Below are 17 crystals that contain oxygen with their elastic constant C13, volume per atom and maximum zone-centre phonon frequency without LO shift. Each value was computed in MACE at the MACE-MPA-0 level.

| crystal | structure | C13 (GPa) | volume per atom (Å³) | max. phonon at Γ, no LO shift (cm⁻¹) |
|---|---|---|---|---|
| Hf2NbO6 | P-3m1 | 234.03 | 10.80 | 595 |
| HfVO4 | P-42_1m | 151.49 | 11.54 | 757 |
| NbAlSiGeO8 | I-4m2 | 147.90 | 10.52 | 957 |
| Zn3CdO4 | P4/mmm | 129.46 | 11.16 | 495 |
| NbGaPb2O6 | P4/mmm | 110.61 | 13.21 | 672 |
| Ti2GaCuO6 | R3 | 103.50 | 10.56 | 647 |
| ZnSiO3 | R32 | 102.76 | 9.18 | 784 |
| Zn3Ga2O6 | R3m | 97.05 | 11.60 | 614 |
| Hf2SnPbO6 | P4/mmm | 97.04 | 14.30 | 747 |
| CdSnO3 | R3c | 96.58 | 12.84 | 665 |
| GaIn2Cu3O6 | P-3m1 | 84.01 | 13.40 | 649 |
| Sr2HfTiO6 | P4mm | 76.34 | 13.38 | 789 |
| La4P2O3 | P-6m2 | 62.77 | 21.77 | 446 |
| LiAg3O2 | R-3m | 52.52 | 17.17 | 752 |
| PbSbAsO6 | P312 | 48.90 | 14.27 | 656 |
| Ca2CuSbO4 | P4/mmm | 26.73 | 14.15 | 411 |
| GaPO4 | I-4 | 18.19 | 16.02 | 1008 |

The elastic constant C13 is highest for Hf2NbO6 and lowest for GaPO4. The two values are 234.03 GPa and 18.19 GPa. A larger volume per atom usually goes with a lower elastic constant C13 in this table. Not all pairs follow the trend. HfVO4 has a larger volume per atom than ZnSiO3 (11.54 Å³ vs. 9.18 Å³). Its elastic constant C13 is higher, though: 151.49 GPa vs. 102.76 GPa. Among the 3 crystals that contain niobium, the mean elastic constant C13 is 164.18 GPa. Among the others it is 81.95 GPa.